The following table covers 17 crystals of space group I-4. Their minimum direct gap and effective electron mass are not measured values but results of mBJ calculations that I carried out with VASP 6.6.1. The geometry of each crystal comes from a prior relaxation with r2SCAN. The mean atomic mass in the table is not a result of the calculations but follows from the chemical formula.

```
crystal     minimum direct gap (eV)  electron mass (mₑ)  mean atomic mass (u)
InAsS4                          3.2                1.11                    53
YAlGa2N4                        3.7                0.32                    39
GaAsS4                          3.0                1.04                    45
SiGeO4                          7.7                0.72                    27
Li2AlInTe4                      2.5                0.62                    83
BaZrHfPbO6                      4.6                0.54                    71
LiCdAgSiS4                      3.1                0.34                    48
BaCaZrHfO6                      5.0                1.32                    54
CdAgAuSiS4                      1.7                0.26                    72
CdCuAgSiS4                      1.7                0.28                    55
NaCdAgSiS4                      3.1                0.35                    50
AlInAg2Te4                      1.4                0.16                   108
Ga2CdSe4                        2.6                0.22                    81
GaIn4Sb5                        0.4                0.02                   114
LiPbBO4                         3.1                0.86                    41
BaMgZrHfO6                      5.1                1.29                    53
SnSiO4                          5.8                0.86                    35
```

Of the crystals in the table, BaCaZrHfO6 has the largest effective electron mass (1.32 mₑ) and GaIn4Sb5 the smallest (0.02 mₑ). The table shows a general trend of larger effective electron masses in crystals with larger minimum direct gaps. The tendency does not hold for YAlGa2N4 and GaAsS4. The minimum direct gap is 3.7 eV for YAlGa2N4 and 3.0 eV for GaAsS4, so it is larger for YAlGa2N4, whereas the effective electron mass of YAlGa2N4 (0.32 mₑ) is smaller than that of GaAsS4 (1.04 mₑ). SiGeO4 and InAsS4 form another exception. In my results the minimum direct gap of SiGeO4 is 7.7 eV and that of InAsS4 is 3.2 eV, making it the larger minimum direct gap of the two. The effective electron mass of SiGeO4, however, is 0.72 mₑ, which is smaller than the 1.11 mₑ found for InAsS4. The 3 crystals that contain zirconium have a mean effective electron mass of 1.05 mₑ, and the others one of 0.51 mₑ.